Table of elastic constant C33, elastic constant C13, shear modulus and band gap for crystals that contain scandium

The table lists the elastic constant C33, elastic constant C13, shear modulus and band gap of 7 crystals that contain scandium, calculated with PBEsol in VASP 6.6.1.

| crystal | C33 (GPa) | C13 (GPa) | shear modulus (GPa) | band gap (eV) |
|---|---|---|---|---|
| YScP2 (P4/mmm) | 228.4 | 29.73 | 63 | 0.00 |
| MgScHC (P4/mmm) | 305.3 | 34.32 | 97 | 0.00 |
| ScGaAsP (R3m) | 122.2 | 48.19 | 9 | 0.69 |
| ScAlAs2 (P-4m2) | 99.1 | 54.68 | 8 | 0.80 |
| Sc2AlCo (P4/mmm) | 102.7 | 79.74 | 49 | 0.00 |
| Sc2InN3 (P3m1) | 230.8 | 94.80 | 46 | 1.68 |
| ScGaIn2N4 (R-3m) | 383.1 | 99.21 | 106 | 1.15 |

Where the band gap is larger, the elastic constant C13 is mostly higher too. A counterexample is ScGaAsP, whose band gap of 0.69 eV is larger than the 0.00 eV of Sc2AlCo, while its elastic constant C13, 48.19 GPa, is lower than the 79.74 GPa found for Sc2AlCo.